Table of effective electron mass, effective hole mass and minimum direct gap for crystals that contain zinc

Please find below the effective electron mass, effective hole mass and minimum direct gap of 14 crystals that contain zinc, which I calculated with optB88-vdW in SIESTA. The column for mean atomic mass requires no calculation, since it follows from the formula.

| crystal | electron mass (mₑ) | hole mass (mₑ) | mean atomic mass (u) | minimum direct gap (eV) |
|---|---|---|---|---|
| Mg2Zn2SeS3 (Amm2) | 0.19 | 0.51 | 44.32 | 2.2 |
| La2ZnP2Te (P-6m2) | 0.58 | 0.49 | 88.79 | 1.5 |
| ZnCd3S4 (Cm) | 0.13 | 0.35 | 66.36 | 1.2 |
| Mg2ZnO3 (P-3m1) | 0.30 | 1.13 | 27.00 | 3.1 |
| Zn6Se5S (Cm) | 0.10 | 0.25 | 68.27 | 1.2 |
| MgZnO2 (P-6m2) | 0.24 | 1.03 | 30.42 | 2.1 |
| ZnBeS2 (P3m1) | 0.61 | 0.55 | 34.63 | 3.3 |
| CaZnO2 (I4_1/amd) | 0.33 | 1.21 | 34.36 | 2.9 |
| CaZnBiF (P4/nmm) | 0.16 | 0.32 | 83.36 | 0.4 |
| Zn2SiO4 (Cmmm) | 0.24 | 2.09 | 31.83 | 2.1 |
| ZnS (P6_3mc) | 0.16 | 0.40 | 48.72 | 2.1 |
| Li2ZnSnSe4 (I-4) | 0.25 | 0.43 | 64.23 | 1.3 |
| ZnTe (R3m) | 0.08 | 0.22 | 96.49 | 1.2 |
| Zn2CdSe2S (I-4m2) | 0.10 | 0.24 | 72.20 | 1.1 |

The effective electron mass and the effective hole mass tend to rise together: crystals with a larger effective electron mass mostly show a larger effective hole mass. This does not hold for La2ZnP2Te and Zn2SiO4. The effective electron mass of La2ZnP2Te is larger, at 0.58 mₑ against 0.24 mₑ, but its effective hole mass is smaller, at 0.49 mₑ against 2.09 mₑ. The effective electron mass ranges from 0.08 mₑ for ZnTe to 0.61 mₑ for ZnBeS2.